Below are 13 crystals that contain arsenic. Their volume per atom, effective hole mass, density and band gap come from PBE+D3(BJ) calculations carried out in CP2K.

| crystal | volume per atom (Å³) | hole mass (mₑ) | density (g/cm³) | band gap (eV) |
|---|---|---|---|---|
| Al4AsP3 (R3m) | 20.90 | 0.348 | 2.7 | 1.32 |
| Al2AsP (R3m) | 21.52 | 0.287 | 3.1 | 1.44 |
| Al5As3P2 (R3m) | 21.82 | 0.294 | 3.2 | 1.44 |
| Al4As3P (P-4m2) | 22.16 | 0.269 | 3.4 | 1.41 |
| Al2GaAsP2 (I-4m2) | 21.13 | 0.263 | 3.4 | 1.61 |
| CsAsH2O4 (P2_1) | 16.51 | 5.873 | 3.4 | 3.77 |
| Al4Sb2AsP (Cm) | 25.24 | 0.220 | 3.8 | 0.45 |
| Al5Sb3AsP (R3m) | 26.00 | 0.217 | 3.9 | 0.36 |
| AlBAs2 (P-4m2) | 18.07 | 0.223 | 4.3 | 0.70 |
| Al3InSbAs3 (Ima2) | 25.72 | 0.205 | 4.4 | 0.64 |
| Al3In5As4P4 (Cm) | 24.91 | 0.146 | 4.5 | 0.59 |
| Al3Ga3SbAs5 (Cm) | 24.01 | 0.144 | 4.5 | 0.53 |
| AlGa2InAs4 (P-4m2) | 24.43 | 0.068 | 4.9 | 0.34 |

A higher density tends to go with a smaller effective hole mass in this table. CsAsH2O4 and Al2AsP go against this tendency: CsAsH2O4 has the higher density (3.4 g/cm³ against 3.1 g/cm³), yet its effective hole mass, 5.873 mₑ, is larger than that of Al2AsP, 0.287 mₑ. CsAsH2O4 has the largest effective hole mass in the table, 5.873 mₑ, and AlGa2InAs4 the smallest, 0.068 mₑ.

Whether every crystal listed here can actually be made is not settled by these calculations, and some are purely hypothetical.